**Computed density and minimum optical phonon frequency of crystals with the cubic perovskite structure that contain oxygen**

For each of 10 crystals with the cubic perovskite structure that contain oxygen, the table gives the density and minimum optical phonon frequency as calculated with PET-OMAD-S in UPET.

```
crystal  density (g/cm³)  min. optical phonon at Γ (cm⁻¹)
PbGeO3              9.60                            16.20
BaWO3               9.38                           119.15
SrWO3               8.47                            78.54
PbZrO3              8.11                          -140.74
SrHfO3              7.59                           -49.54
CaWO3               7.41                           -89.32
RbBiO3              7.40                           103.27
KBiO3               6.58                            93.62
BaZrO3              6.27                            89.72
SrZrO3              5.36                           -83.55
```

The density is highest for PbGeO3 (9.60 g/cm³) and lowest for SrZrO3 (5.36 g/cm³). The density does not follow the minimum optical phonon frequency in any clear way here. I split the table into the 3 crystals that contain zirconium and the others. The mean density is 6.58 g/cm³ in the first group and 8.06 g/cm³ in the second. Any negative frequency in this table is an imaginary frequency. Its presence means that the structure is not stable in its current form.